Table of surface energy and work function for films with (10-10) faces

The table lists the surface energy and work function of 16 films with (10-10) faces, calculated with r2SCAN in the unnamed code.

\begin{tabular}{lrrrr}
\hline
crystal & crystal structure & film & surface energy (J/m²) & work function (eV) \\
\hline
WB3(10-10) & R-3m & 7.5 Å & 3.7 & 5.519 \\
TaVC2(10-10) & R-3m & 3.5 Å & 2.9 & 3.897 \\
Ti2GaC(10-10) & P6\_3/mmc & 7.9 Å & 2.7 & 3.944 \\
AlAgO2(10-10) & R-3m & 5.8 Å & 2.6 & 5.744 \\
VMoN2(10-10) & P-3m1 & 7.2 Å & 2.4 & 4.422 \\
MoN(10-10) & P6\_3/mmc & 7.4 Å & 2.3 & 4.761 \\
TaMo3N4(10-10) & P-3m1 & 9.9 Å & 2.2 & 4.663 \\
Ti3Sn(10-10) & P6\_3/mmc & 15.2 Å & 1.7 & 4.316 \\
ThRh2(10-10) & P6\_3/mmc & 4.0 Å & 1.6 & 3.233 \\
NbSiC2(10-10) & P6\_3mc & 11.0 Å & 1.5 & 3.889 \\
WN(10-10) & wurtzite & 7.5 Å & 1.4 & 4.353 \\
Y(10-10) & hcp & 12.5 Å & 1.0 & 3.382 \\
LuS(10-10) & NiAs type & 15.7 Å & 1.0 & 3.828 \\
BaCu4As2(10-10) & R-3m & 4.8 Å & 1.0 & 3.641 \\
MgAl(10-10) & R-3m & 8.8 Å & 0.8 & 3.826 \\
CaMg2(10-10) & P6\_3/mmc & 10.8 Å & 0.7 & 3.132 \\
\hline
\end{tabular}

Crystals with a higher surface energy mostly have a larger work function as well. One exception is TaVC2(10-10) compared with TaMo3N4(10-10). Its surface energy is higher (2.9 J/m² against 2.2 J/m²), while its work function is smaller (3.897 eV against 4.663 eV). AlAgO2(10-10) tops the table in work function with 5.744 eV. CaMg2(10-10) sits at the bottom with 3.132 eV.